In this example, the unnamed code and r2SCAN+D3(BJ) were used to calculate the formation energy and volume per atom for 10 crystals of three elements, and the results are collected in the table below.

| crystal | formation energy (eV/atom) | volume per atom (Å³) |
|---|---|---|
| AlInO3 (R32) | -2.52 | 10.456 |
| YTlO3 (R32) | -2.31 | 14.472 |
| CdSnO2 (P4mm) | -1.14 | 16.654 |
| NaBiS2 (Cccm) | -0.96 | 23.054 |
| ReMo3S8 (Imm2) | -0.91 | 17.833 |
| NbSn3S8 (P-3m1) | -0.70 | 22.575 |
| InAgO2 (P4/mmm) | -0.69 | 14.308 |
| Pt4Te7S (P3m1) | -0.41 | 24.093 |
| Ga3InTe4 (P3m1) | -0.41 | 31.674 |
| MgHg4Te5 (I-4m2) | -0.34 | 34.505 |

Looking down the column, MgHg4Te5 has the highest formation energy in the table (-0.34 eV/atom), while AlInO3 has the lowest (-2.52 eV/atom). Next, compare formation energy and volume per atom. In this table, a higher formation energy usually goes along with a larger volume per atom. Not every pair follows it. Compare InAgO2 and NaBiS2: the formation energy of InAgO2 is -0.69 eV/atom, that of NaBiS2 is -0.96 eV/atom, but for the volume per atom we find 14.308 Å³ for InAgO2 and 23.054 Å³ for NaBiS2, so the volume per atom of InAgO2 is smaller. Splitting the table into two groups helps. Those that contain oxygen, 4 crystals in all, average -1.67 eV/atom in formation energy, compared with -0.62 eV/atom for the rest.